Densities of states at the Fermi level of crystals that contain platinum

Listed below are the densities of states at the Fermi level of 8 crystals that contain platinum, as calculated with PBE in SIESTA. The column for mean atomic mass comes straight from the formula of each crystal, not from the calculations. These results say nothing about whether each crystal can be made. A number of them exist only on paper.

| crystal | DOS at the Fermi level (states/eV per atom) | mean atomic mass (u) |
|---|---|---|
| PtBi4 (P4/nbm) | 0.449 | 206.2 |
| Al2GaNi2Pt (Cmmm) | 0.379 | 72.7 |
| Al2GaCo2Pt (Cmmm) | 0.341 | 72.8 |
| Pt4SiGe3 (R3) | 0.238 | 128.3 |
| Al2GaPtRu2 (Cmmm) | 0.219 | 86.8 |
| Fe3Pt2 (Immm) | 0.872 | 111.5 |
| PtIrSi2 (Pmn2_1) | 0.131 | 110.9 |
| NiPtSi2 (Pmc2_1) | 0.253 | 77.5 |

Of all entries, Fe3Pt2 has the highest density of states at the Fermi level (0.872 states/eV per atom) and PtIrSi2 the lowest (0.131 states/eV per atom). Knowing the density of states at the Fermi level of a crystal here says little about its mean atomic mass.